# Density of states near the Fermi level and mean nearest-neighbour distance of films that contain aluminium

The table lists the density of states near the Fermi level and mean nearest-neighbour distance of 11 films that contain aluminium, calculated with LDA in VASP.

| crystal | crystal structure | film | DOS within 0.2 eV of the Fermi level (states/eV per atom) | mean nearest-neighbour distance (Å) |
|---|---|---|---|---|
| Ti3AlCu2(010) | Pmmn | 16.7 Å | 0.819 | 2.5499 |
| HfAlAu4(110) | – | 9 Å, Hf at the surface | 0.437 | 2.7069 |
| Al8Co3(100) | C2/m | 12.1 Å | 0.384 | 2.4060 |
| Al6NiRu(11-20) | P-6m2 | 4.2 Å | 0.373 | 2.4314 |
| ZnAl4Pt(100) | – | 9 Å, Al at the surface | 0.407 | 2.5037 |
| Al5Ni2Cu2Pt(11-20) | P3m1 | 7.9 Å | 0.396 | 2.3938 |
| TiTaAl4(100) | P2/m | 18.1 Å | 0.440 | 2.6825 |
| Al4CuRh(100) | I422 | 11.9 Å | 0.447 | 2.4737 |
| TiAl2(001) | – | 12 Å, Al at the surface | 0.466 | 2.6853 |
| AlInSbN(11-20) | R3m | 5.8 Å | 0.165 | 2.0920 |
| AlIr(110) | CsCl type | 6.3 Å | 0.514 | 2.5428 |

The mean nearest-neighbour distance tends to be larger where the density of states near the Fermi level is higher. One exception: AlIr(110) has a higher density of states near the Fermi level than HfAlAu4(110) (0.514 states/eV per atom against 0.437 states/eV per atom), while its mean nearest-neighbour distance is smaller (2.5428 Å against 2.7069 Å). The mean nearest-neighbour distance is largest for HfAlAu4(110) (2.7069 Å) and smallest for AlInSbN(11-20) (2.0920 Å).